# Calculated gap between filled and empty levels and maximum atomic spin moment for point defects in crystals that contain scandium

All values in the table come from r2SCAN+rVV10 calculations in the unnamed plane-wave code, and they cover the gap between filled and empty levels and maximum atomic spin moment of 8 point defects in crystals that contain scandium. These calculations start from structures that had already been relaxed with PBE.

| crystal | crystal structure | defect | gap between filled and empty levels (eV) | max. spin moment of an atom (μB) |
|---|---|---|---|---|
| ScTaO4 | C2/c | Ta vacancy, cell of 23 atoms | 0.00 | 1.0 |
| ScBiO3 | R3c | Mn-doped, cell of 30 atoms | 1.47 | 3.3 |
| Sc4AlInN6 | C2/m | Cd-doped, cell of 24 atoms | 0.03 | 0.2 |
| Sc2Br3F3 | – | Te-doped, sheet, cell of 32 atoms | 1.09 | 0.5 |
| YSc2In3N6 | Cm | In vacancy (site 2 of 3), cell of 23 atoms | 0.00 | 0.4 |
| YSc2Al2InN6 | P1 | 5.56% C | 0.90 | 0.4 |
| Sc2GaN3 | P3m1 | Sc vacancy (site 3 of 4), cell of 35 atoms | 0.00 | 0.6 |
| ScInN2 | R-3m | Fe-doped, cell of 32 atoms | 0.70 | 3.8 |

For these crystals, the gap between filled and empty levels does not follow the maximum atomic spin moment in any obvious way. A mean gap between filled and empty levels of 0.33 eV holds for the 5 crystals that contain nitrogen, compared with 0.85 eV for the others.